# The mean nearest-neighbour distance, density and minimum direct gap of crystals of three elements

This table gives calculated values of the mean nearest-neighbour distance, density and minimum direct gap for 9 crystals of three elements. The calculations were carried out with PBE in the unnamed plane-wave code.

| crystal | structure | mean nearest-neighbour distance (Å) | density (g/cm³) | minimum direct gap (eV) |
|---|---|---|---|---|
| Rb2NiTe2 | Immm | 3.0141 | 4.6 | 0.6 |
| Mg6ZnSe7 | R-3m | 2.7394 | 4.4 | 1.4 |
| Al2GaP3 | Imm2 | 2.3836 | 2.9 | 1.9 |
| AgGaS2 | I-42d | 2.3794 | 4.5 | 0.9 |
| Mg3Al2N4 | C2/c | 1.9863 | 3.0 | 2.7 |
| TaAlO4 | P-4m2 | 1.9162 | 7.5 | 3.0 |
| Si6PbC7 | R3m | 1.9095 | 4.7 | 0.8 |
| TaAsO4 | Pnna | 1.8679 | 6.4 | 2.8 |
| BiPO4 | Pbcn | 1.7113 | 6.6 | 3.3 |

The mean nearest-neighbour distance and the minimum direct gap tend to move in opposite directions: most crystals with a larger mean nearest-neighbour distance have a smaller minimum direct gap. Not every pair follows this rule. With 2.3836 Å against 1.9095 Å, Al2GaP3 has a larger mean nearest-neighbour distance than Si6PbC7, but its minimum direct gap is larger: 1.9 eV compared with 0.8 eV.